Listed here are 11 crystals that contain tantalum with their formation energy and minimum optical phonon frequency. I obtained every value from PBE calculations run in the unnamed code.

```
crystal             formation energy (eV/atom)  min. optical phonon at Γ (cm⁻¹)
LiTaS2 (P6_3/mmc)                        -1.07                             -161
TaW2 (Fmmm)                              -0.06                              116
Ta3Mo3N4 (P4mm)                          -0.72                               74
TaPbS2 (P6_3/mmc)                        -0.88                               16
TaC (P6_3mc)                             -0.12                               49
YTaO4 (P-4m2)                            -3.03                             -178
Ta3NbC4 (Pm-3m)                          -0.64                              146
TaInPb2O6 (P4/mmm)                       -1.76                             -179
TaAu7 (Im-3m)                             0.22                              -48
TaNb2Bi3 (Cm)                             0.39                               54
CsLiTa2O6 (Fm-3m)                        -2.43                             -216
```

Where the formation energy is higher, the minimum optical phonon frequency tends to be higher too. TaAu7 goes against this. Its formation energy is higher than that of Ta3Mo3N4 (0.22 eV/atom against -0.72 eV/atom), yet its minimum optical phonon frequency is lower (-48 cm⁻¹ against 74 cm⁻¹).

I see the same kind of exception when comparing TaNb2Bi3 with Ta3NbC4. The formation energy of TaNb2Bi3 is higher, 0.39 eV/atom against -0.64 eV/atom, yet the minimum optical phonon frequency of TaNb2Bi3 is lower, 54 cm⁻¹ against 146 cm⁻¹ for Ta3NbC4. Taking only the 3 crystals that contain oxygen, the mean minimum optical phonon frequency is -191 cm⁻¹, compared with 31 cm⁻¹ for all other entries. The minimum optical phonon frequency ranges from -216 cm⁻¹ for CsLiTa2O6 to 146 cm⁻¹ for Ta3NbC4.

In the phonon table, I list imaginary frequencies as negative numbers. Any negative entry means the structure is not stable in this form.